Take 17 crystals that contain vanadium. Their density and transverse speed of sound were worked out with PBEsol in the unnamed code, and that is what the table shows.

\begin{tabular}{lrr}
\hline
crystal & density (g/cm³) & transverse speed of sound (km/s) \\
\hline
VB2 (P6\_3/mmc) & 4.91 & 7.04 \\
VCrB4 (Pmma) & 5.35 & 6.32 \\
Ti2VCN2 (I4mm) & 5.63 & 6.05 \\
VAlC2 (R-3m) & 4.68 & 5.72 \\
V4C3 (Cmmm) & 5.88 & 5.44 \\
Mg2VO3 (C2/m) & 4.38 & 5.18 \\
TaVB4 (Pmma) & 9.04 & 5.04 \\
TiV2C2 (R-3m) & 5.57 & 5.03 \\
VWC2 (Pmm2) & 11.10 & 4.28 \\
VMo7C4 (P3m1) & 8.85 & 4.16 \\
Nb2VWO8 (Cmm2) & 6.87 & 3.99 \\
VRh3 (Cu3Au type) & 11.28 & 3.96 \\
V6CoRh (Pm-3) & 7.68 & 3.88 \\
TaVMoC2 (R3m) & 10.40 & 3.75 \\
NbV5Ni2 (P-4m2) & 7.49 & 3.59 \\
NbVC (I-4m2) & 6.83 & 3.24 \\
VPt2 (Immm) & 17.22 & 2.79 \\
\hline
\end{tabular}

If you run down the column, VPt2 has the highest density at 17.22 g/cm³, and Mg2VO3 has the lowest at 4.38 g/cm³. If you sort by density, the transverse speeds of sound tend to drop as you go, so a higher density mostly goes with a lower transverse speed of sound. The tendency does not hold for every pair. VWC2 has the higher density (11.10 g/cm³ against 6.83 g/cm³ for NbVC), yet its transverse speed of sound of 4.28 km/s is higher than that of NbVC, at 3.24 km/s.